**Electron affinity and surface energy of films that contain arsenic**

We tabulate the electron affinity and surface energy for 9 films that contain arsenic. Every entry was calculated. The method is PBE, and the program is SIESTA.

```json
[
  {"crystal": "GaBAs2(11-20)", "crystal structure": "P3m1", "film": "7.4 Å", "electron affinity (eV)": 3.97, "surface energy (J/m²)": 0.320},
  {"crystal": "BaCd2As2(10-11)", "crystal structure": "P-3m1", "film": "10.6 Å", "electron affinity (eV)": 2.82, "surface energy (J/m²)": 0.392},
  {"crystal": "AlIn2SbAs2(11-20)", "crystal structure": "P3m1", "film": "8.7 Å", "electron affinity (eV)": 3.73, "surface energy (J/m²)": 0.395},
  {"crystal": "Al2InAs3(11-20)", "crystal structure": "P3m1", "film": "4.2 Å", "electron affinity (eV)": 3.48, "surface energy (J/m²)": 0.499},
  {"crystal": "AlGa2In2As5(11-20)", "crystal structure": "R3m", "film": "8.4 Å", "electron affinity (eV)": 3.79, "surface energy (J/m²)": 0.501},
  {"crystal": "In5As4P(100)", "crystal structure": "I-4m2", "film": "6.5 Å", "electron affinity (eV)": 4.31, "surface energy (J/m²)": 0.526},
  {"crystal": "Al2Ga2InAs5(11-20)", "crystal structure": "R3m", "film": "8.2 Å", "electron affinity (eV)": 3.82, "surface energy (J/m²)": 0.585},
  {"crystal": "Al2GaAs3(100)", "crystal structure": "I-4m2", "film": "6.0 Å", "electron affinity (eV)": 4.75, "surface energy (J/m²)": 0.747},
  {"crystal": "Al2AsP(11-20)", "crystal structure": "R3m", "film": "6.0 Å", "electron affinity (eV)": 4.99, "surface energy (J/m²)": 0.876}
]
```

- Crystals with a higher surface energy mostly have a larger electron affinity as well. This is a tendency, not a strict rule.
- Compare Al2InAs3(11-20) with GaBAs2(11-20). The surface energy is higher for Al2InAs3(11-20), at 0.499 J/m² against 0.320 J/m². The electron affinity of Al2InAs3(11-20), 3.48 eV, is nevertheless smaller than that of GaBAs2(11-20), 3.97 eV.
- BaCd2As2(10-11) and AlIn2SbAs2(11-20) have nearly the same surface energy, 0.392 J/m² and 0.395 J/m². Their electron affinity differs clearly, 2.82 eV against 3.73 eV.
- Of all crystals here, Al2AsP(11-20) has the largest electron affinity. Its value is 4.99 eV. The smallest electron affinity is that of BaCd2As2(10-11), at 2.82 eV.